## Crystals of space group Cmmm that contain fluorine: net spin moment per atom and lattice parameter b

Calculations with PBEsol in VASP 6.6.1 supplied the net spin moment per atom and lattice parameter b for the 13 crystals of space group Cmmm that contain fluorine listed here.

| crystal | net moment per atom (μB) | b (Å) |
|---|---|---|
| FeNiF4 | 1.000 | 6.72 |
| MgMnF4 | 0.833 | 6.75 |
| Li2MnF4 | 0.714 | 8.60 |
| NaMnF4 | 0.667 | 7.13 |
| MgCoF4 | 0.500 | 6.58 |
| CdCoF4 | 0.500 | 6.95 |
| VAsF | 0.390 | 8.82 |
| MgNiF4 | 0.333 | 6.57 |
| Li2MnF6 | 0.333 | 6.88 |
| ZnCu3F8 | 0.250 | 6.61 |
| MgCuF4 | 0.167 | 6.55 |
| MnFeF4 | 0.167 | 6.77 |
| InCuF4 | 0.027 | 7.20 |

- Knowing the lattice parameter b of one of these crystals says little about its net spin moment per atom.
- Those 3 crystals that contain copper average 0.148 μB in net spin moment per atom, while the remaining ones average 0.544 μB.
- Of all the entries, FeNiF4 shows the largest net spin moment per atom and InCuF4 the smallest: 1.000 μB against 0.027 μB.
- A close match in lattice parameter b does not guarantee a close match in net spin moment per atom. NaMnF4 and InCuF4 lie at 7.13 Å and 7.20 Å in the one, yet at 0.667 μB and 0.027 μB in the other.